The table lists the band gaps of 9 crystals with the zinc-blende structure, which we calculate with r2SCAN+rVV10 in VASP 6.6.1. Before these calculations, the crystal structures are relaxed with PBE. The mean atomic mass is fixed by the formula and needs no calculation.

\begin{tabular}{lrr}
\hline
crystal & band gap (eV) & mean atomic mass (u) \\
\hline
GaAs & 0.51 & 72.32 \\
SiGe & 0.78 & 50.36 \\
AlP & 1.91 & 28.98 \\
AlAs & 1.80 & 50.95 \\
BSb & 0.84 & 66.28 \\
GeSn & 0.00 & 95.67 \\
BP & 1.43 & 20.89 \\
HfN & 0.00 & 96.25 \\
TiC & 0.68 & 29.94 \\
\hline
\end{tabular}

The mean atomic mass mostly decreases as the band gap increases: a larger band gap usually comes with a lower mean atomic mass. The tendency does not hold for AlAs and TiC. With a band gap of 1.80 eV, AlAs exceeds TiC (0.68 eV) in this respect, but its mean atomic mass of 50.95 u is higher than that of TiC, which is 29.94 u.